Calculations with PET-OMat-S in UPET 0.3.1 gave the elastic constant C44, Young's modulus and density of 6 crystals that contain nitrogen. These values are collected in the table. Unlike the other columns, the mean atomic mass is fixed by the formula. It was not calculated.

```
crystal    structure  mean atomic mass (u)  C44 (GPa)  Young's modulus (GPa)  density (g/cm³)
Ga2PN          P-4m2                  46.1       82.8                  174.3             4.80
ScAl2InN4       R-3m                  33.7      123.1                  332.1             5.42
HfMoN2          P312                  75.6      180.7                  383.0            11.37
V5C2N3          R-3m                  32.1      175.8                  405.2             6.00
WN          P6_3/mmc                  98.9      205.7                  519.4            15.95
VN           WC type                  32.5      223.5                  621.5             6.26
```

For VN, the Young's modulus is 621.5 GPa. No other crystal here reaches that. At the other end stands Ga2PN, with 174.3 GPa. Crystals with a higher elastic constant C44 mostly have a higher Young's modulus as well. HfMoN2 is an exception. Its elastic constant C44 is higher than that of V5C2N3, 180.7 GPa against 175.8 GPa. Yet its Young's modulus is lower, 383.0 GPa against 405.2 GPa.